This table covers 17 crystals of four elements. Its columns give the mean nearest-neighbour distance, density and band gap. The numbers come from PBE+D3(BJ) calculations run in CP2K. The mean atomic mass was not computed by the program. It is simply worked out from the formula.

| crystal | mean nearest-neighbour distance (Å) | density (g/cm³) | band gap (eV) | mean atomic mass (u) |
|---|---|---|---|---|
| LiSiNO (Pca2_1) | 1.717 | 2.768 | 5.663 | 16.3 |
| Al2GaInN4 (I-42m) | 1.947 | 5.131 | 1.865 | 36.8 |
| AlGaIn2N4 (R3m) | 2.000 | 5.906 | 0.280 | 47.8 |
| ZnCdSn2O6 (R3) | 2.082 | 6.732 | 0.975 | 51.1 |
| LaCuSO (P4/nmm) | 2.382 | 6.270 | 1.818 | 62.6 |
| SrSn2PbO6 (Pmm2) | 2.169 | 7.430 | 0.905 | 62.8 |
| LaAgSO (P4/nmm) | 2.524 | 6.638 | 1.392 | 73.7 |
| Cu6Te2Se3S (P3m1) | 2.398 | 6.092 | 0.000 | 75.5 |
| InCuGeSe4 (I-4) | 2.444 | 5.344 | 0.496 | 81.0 |
| AlIn2Te2S2 (P3m1) | 2.631 | 4.964 | 0.000 | 82.3 |
| CdAg2GeSe4 (I-42m) | 2.496 | 5.649 | 0.000 | 89.6 |
| GaTlSeS (P3m1) | 2.552 | 6.102 | 0.151 | 96.3 |
| Cs2CdPbBr6 (Fm-3m) | 3.047 | 4.671 | 1.716 | 106.5 |
| Bi2Sb2Te3S3 (R3m) | 2.882 | 6.656 | 0.394 | 114.0 |
| ZnPbAsI (Pmm2) | 2.604 | 5.757 | 0.000 | 118.6 |
| ZnHgSbI (P3m1) | 2.741 | 6.294 | 0.000 | 128.7 |
| Hg4Te2SeS (Pm) | 2.671 | 7.632 | 0.000 | 146.1 |

Let us start with the mean nearest-neighbour distance. Cs2CdPbBr6 has the largest mean nearest-neighbour distance in the table, at 3.047 Å. LiSiNO has the smallest, at 1.717 Å. Now compare the mean nearest-neighbour distance with the mean atomic mass. Crystals with a larger mean nearest-neighbour distance mostly have a higher mean atomic mass as well. This is a tendency, not a strict rule. Be careful with this trend. For Cs2CdPbBr6, the mean nearest-neighbour distance is 3.047 Å and the mean atomic mass is 106.5 u. For Hg4Te2SeS, the mean nearest-neighbour distance is 2.671 Å and the mean atomic mass is 146.1 u. Here the larger mean nearest-neighbour distance comes with a mean atomic mass that is lower. The same kind of exception appears with LaAgSO and InCuGeSe4. With 2.524 Å, LaAgSO has the larger mean nearest-neighbour distance of the two, since InCuGeSe4 has 2.444 Å. Its mean atomic mass, however, is lower. It is 73.7 u for LaAgSO and 81.0 u for InCuGeSe4. Look at AlIn2Te2S2 and Hg4Te2SeS. They nearly share the same mean nearest-neighbour distance: 2.631 Å against 2.671 Å. But the mean atomic mass of AlIn2Te2S2 is 82.3 u, while that of Hg4Te2SeS is 146.1 u.

The method PBE+D3(BJ) usually underestimates band gaps. That is, its band gaps are usually smaller than measured ones.